Calculated Young's modulus and density for crystals of space group Cmm2

Here we look at 8 crystals of space group Cmm2. Their Young's modulus and density were calculated with PBEsol, using GPAW, and are given in the table.

| crystal | Young's modulus (GPa) | density (g/cm³) |
|---|---|---|
| Hf2GeSnO8 | 269.9 | 8.02 |
| Ti2GeSnO8 | 276.8 | 5.42 |
| Ba2TeS5 | 68.8 | 4.69 |
| ZnIn2Se2S2 | 55.2 | 4.94 |
| Zr2GeSnO8 | 257.8 | 5.93 |
| Al3GaSb2As2 | 85.9 | 4.37 |
| Si5Sn3 | 98.5 | 4.14 |
| TaCu3As2I2 | 48.4 | 6.68 |

- The density ranges from 4.14 g/cm³ for Si5Sn3 up to 8.02 g/cm³ for Hf2GeSnO8.
- For these crystals, the Young's modulus does not follow the density in any obvious way.
- For the 3 crystals in the table that contain germanium, the mean density comes to 6.46 g/cm³. For all the others it is 4.96 g/cm³.
- The density rises steadily along Ti2GeSnO8 5.42 g/cm³, Zr2GeSnO8 5.93 g/cm³, Hf2GeSnO8 8.02 g/cm³, where one element moves down its group of the periodic table.